Crystals of space group Cmce: density, lattice parameter c and volume per atom

The table holds the density, lattice parameter c and volume per atom of 8 crystals of space group Cmce. All values are my own calculations with LDA, run in SIESTA.

```
crystal  density (g/cm³)   c (Å)  volume per atom (Å³)
Ca2TaO4             6.10  5.3480                 12.65
Li3InO2             3.66  6.3872                 12.67
CoGe2               8.17  5.5695                 13.83
NiGe2               7.81  5.6769                 14.46
PdGe2               8.22  5.9393                 16.94
Ga                  6.20  4.4151                 18.66
As                  5.71  4.2724                 21.78
Sb                  6.89  4.5518                 29.34
```

- Of all entries, PdGe2 comes out with the highest density (8.22 g/cm³), while Li3InO2 has the lowest (3.66 g/cm³).
- In this set the lattice parameter c does not follow the density in any clear way.
- Mean density: 8.07 g/cm³ over the 3 crystals that contain germanium, 5.71 g/cm³ over the rest.